## A comparison of maximum atomic spin moment, degree of spin polarisation near the Fermi level and density of states near the Fermi level in crystals of three elements

The table below lists the maximum atomic spin moment, degree of spin polarisation near the Fermi level and density of states near the Fermi level of 14 crystals of three elements, calculated with RPBE in Quantum ESPRESSO 7.5. All structures were first relaxed using PBEsol, and the present calculations were performed on these relaxed structures. Unlike the other columns, the mean atomic mass is not a result of the calculations but is obtained from the formula of each crystal.

| crystal | structure | max. spin moment of an atom (μB) | degree of spin polarisation (%) | mean atomic mass (u) | DOS within 0.2 eV of the Fermi level (states/eV per atom) |
|---|---|---|---|---|---|
| NaVS2 | R-3m | 1.729 | 100.0 | 34.51 | 1.042 |
| TiNbO4 | I-4m2 | 0.343 | 70.0 | 34.13 | 0.543 |
| Fe5Co4Ni | P4/mmm | 2.777 | 67.7 | 57.36 | 0.856 |
| Ni2PdPt | Pmmm | 0.790 | 64.2 | 104.72 | 1.456 |
| CoNiCu2 | P4mm | 1.705 | 55.9 | 61.18 | 0.693 |
| InFeO3 | R-3c | 2.286 | 51.6 | 43.73 | 0.598 |
| Co4NiRu5 | P4/mmm | 1.440 | 35.8 | 79.98 | 1.572 |
| Co3Au3Ru2 | P4mm | 1.896 | 34.2 | 121.23 | 1.081 |
| Fe3MoGe4 | R3 | 1.587 | 32.4 | 69.25 | 0.947 |
| GaCuO2 | P3m1 | 0.121 | 24.3 | 41.32 | 0.398 |
| MoPbS4 | Cmmm | 0.380 | 19.9 | 71.90 | 0.497 |
| Co3MoGe4 | R3 | 0.321 | 15.4 | 70.41 | 0.806 |
| Hf4CrN5 | I4/m | 2.106 | 14.4 | 83.60 | 0.390 |
| Mn3MoGe4 | R3 | 2.163 | 12.7 | 68.91 | 0.630 |

Among the crystals in the table, Fe5Co4Ni has the largest maximum atomic spin moment, at 2.777 μB, and GaCuO2 has the smallest maximum atomic spin moment, at 0.121 μB. For the crystals listed, density of states near the Fermi level and maximum atomic spin moment appear to be unrelated, at least in any clear way. Of the crystals in the table, 3 contain iron. Their maximum atomic spin moment averages 2.217 μB, against 1.181 μB for the others.